We take 21 crystals of space group R3m and compare their elastic constant C44, mean nearest-neighbour distance, elastic constant C13 and elastic constant C11, calculated with MACE-MPA-0 using MACE.

| crystal | C44 (GPa) | mean nearest-neighbour distance (Å) | C13 (GPa) | C11 (GPa) |
|---|---|---|---|---|
| Li4GaAu2Pb | 19.97 | 2.6875 | 27.13 | 96.50 |
| Li4Au2SiSn | 28.51 | 2.6300 | 32.37 | 125.49 |
| Li4CdRh2Pb | 16.91 | 2.7202 | 33.03 | 106.21 |
| Mn4Te2SeS | 11.93 | 2.5956 | 23.33 | 60.07 |
| MgPbTeSe | 26.63 | 2.9564 | 29.98 | 69.12 |
| Co2Ni2RuSi10 | 47.86 | 2.3297 | 134.95 | 232.13 |
| HfNbSiC | 68.12 | 2.3592 | 119.16 | 269.46 |
| Cu2Ag3AuSn2 | 2.87 | 2.8367 | 68.00 | 110.09 |
| Ca2Zn2CdO5 | 11.29 | 2.1007 | 60.28 | 125.71 |
| Ge9Sn | 31.01 | 2.4895 | 39.20 | 120.20 |
| Ga2InB2Sb5 | 22.05 | 2.4689 | 41.15 | 76.80 |
| ZrTaSiN | 63.48 | 2.3228 | 115.24 | 229.92 |
| TiVC | 16.35 | 2.0566 | 112.82 | 305.08 |
| AlIn4N5 | 44.31 | 2.0943 | 75.36 | 202.06 |
| GaIn4As5 | 19.03 | 2.6251 | 31.66 | 87.51 |
| TlAuP2 | 7.00 | 2.4754 | 39.30 | 81.99 |
| TaNb3CO3 | 47.84 | 2.2199 | 187.25 | 416.98 |
| Si13Ge | 42.12 | 2.3685 | 41.06 | 161.02 |
| Li4ZnRh2Pb | 18.37 | 2.5975 | 35.51 | 115.06 |
| MgZnS2 | 19.38 | 2.3835 | 39.12 | 102.43 |
| Mg2PCl | 6.52 | 2.4571 | 13.59 | 63.17 |

As the mean nearest-neighbour distance goes up, the elastic constant C13 mostly goes down. Take Cu2Ag3AuSn2 and Mg2PCl: the mean nearest-neighbour distance is larger for Cu2Ag3AuSn2 (2.8367 Å against 2.4571 Å), but the elastic constant C13 is higher (68.00 GPa against 13.59 GPa). Compare Li4CdRh2Pb with Mn4Te2SeS as well. The mean nearest-neighbour distance is larger for Li4CdRh2Pb, 2.7202 Å against 2.5956 Å, yet the elastic constant C13 of Li4CdRh2Pb is higher: 33.03 GPa against 23.33 GPa for Mn4Te2SeS. The largest mean nearest-neighbour distance belongs to MgPbTeSe, at 2.9564 Å, and the smallest mean nearest-neighbour distance to TiVC, at 2.0566 Å. HfNbSiC and Si13Ge match in mean nearest-neighbour distance, 2.3592 Å to 2.3685 Å, yet differ clearly in elastic constant C13, 119.16 GPa to 41.06 GPa.

Whether all of these crystals can be made is not something these calculations show. Some exist only on paper so far.